The table below lists the mean nearest-neighbour distance and minimum optical phonon frequency of 6 crystals with the cubic Laves structure, all calculated with WC in SIESTA 5.4.2.

| crystal | mean nearest-neighbour distance (Å) | min. optical phonon at Γ (cm⁻¹) |
|---|---|---|
| ScAl2 | 2.8190 | 156 |
| TaNb2 | 2.8388 | 128 |
| LuAl2 | 2.8675 | 112 |
| YAl2 | 2.9199 | 159 |
| Li2Lu | 3.0042 | 86 |
| Li2La | 3.1637 | 63 |

Li2La tops the list for mean nearest-neighbour distance with 3.1637 Å, while ScAl2 comes last with 2.8190 Å. By and large, the larger the mean nearest-neighbour distance, the lower the minimum optical phonon frequency. YAl2 and TaNb2 go against this tendency. YAl2 has the larger mean nearest-neighbour distance (2.9199 Å against 2.8388 Å), yet its minimum optical phonon frequency is higher than that of TaNb2: 159 cm⁻¹ compared with 128 cm⁻¹.